## Table of surface energy and mean nearest-neighbour distance: films with (110) faces

The table lists the surface energy and mean nearest-neighbour distance of 11 films with (110) faces, calculated with MACE-MPA-0 in MACE.

```
crystal        crystal structure    film  surface energy (J/m²)  mean nearest-neighbour distance (Å)
CsI(110)               CsCl type   6.6 Å                    0.1                               4.0514
ZnPb(110)              CsCl type  10.4 Å                    0.3                               3.1113
AuW(110)               CsCl type  18.1 Å                   −0.7                               2.7337
Li2PtSb(110)               F-43m   4.5 Å                    0.6                               2.6171
AlPt(110)              CsCl type  10.8 Å                    0.8                               2.6100
MnAl2Fe(110)              P4/mmm   4.0 Å                    1.7                               2.5759
Fe2CoRh(110)             Heusler   6.1 Å                    2.0                               2.5154
MgHf2IN3(110)             P4/mmm   4.5 Å                    0.6                               2.2451
MgO(110)               rock salt   4.5 Å                    2.1                               2.0702
FeCoB(110)                  Fmmm   5.3 Å                    2.7                               2.0648
Ta2O5(110)                  Cmmm  11.0 Å                    0.6                               1.9160
```

The surface energy mostly falls as the mean nearest-neighbour distance rises: a larger mean nearest-neighbour distance tends to come with a lower surface energy. Compare Fe2CoRh(110) and Ta2O5(110): the mean nearest-neighbour distance is 2.5154 Å against 1.9160 Å, so larger for Fe2CoRh(110), but the surface energy of Fe2CoRh(110), 2.0 J/m², is higher than the 0.6 J/m² of Ta2O5(110). The largest mean nearest-neighbour distance belongs to CsI(110) (4.0514 Å), the smallest to Ta2O5(110) (1.9160 Å).